For 6 crystals of the CsCl type that contain silicon, the volume per atom and maximum zone-centre phonon frequency without LO shift come from calculations with PET-OMat-S in UPET 0.3.1. The table collects them. The formula alone gives the mean atomic mass. No calculation was needed for it.

<table>
<tr><th>crystal</th><th>volume per atom (Å³)</th><th>max. phonon at Γ, no LO shift (cm⁻¹)</th><th>mean atomic mass (u)</th></tr>
<tr><td>IrSi</td><td>13.54</td><td>158</td><td>110</td></tr>
<tr><td>OsSi</td><td>12.96</td><td>222</td><td>109</td></tr>
<tr><td>RuSi</td><td>12.65</td><td>230</td><td>65</td></tr>
<tr><td>CoSi</td><td>10.80</td><td>265</td><td>44</td></tr>
<tr><td>NiSi</td><td>11.25</td><td>223</td><td>43</td></tr>
<tr><td>FeSi</td><td>10.46</td><td>315</td><td>42</td></tr>
</table>

The volume per atom is largest for IrSi (13.54 Å³) and smallest for FeSi (10.46 Å³). As a tendency, the mean atomic mass is higher in crystals whose volume per atom is larger. NiSi and CoSi go against this. NiSi has a larger volume per atom (11.25 Å³ against 10.80 Å³), yet its mean atomic mass is lower (43 u against 44 u).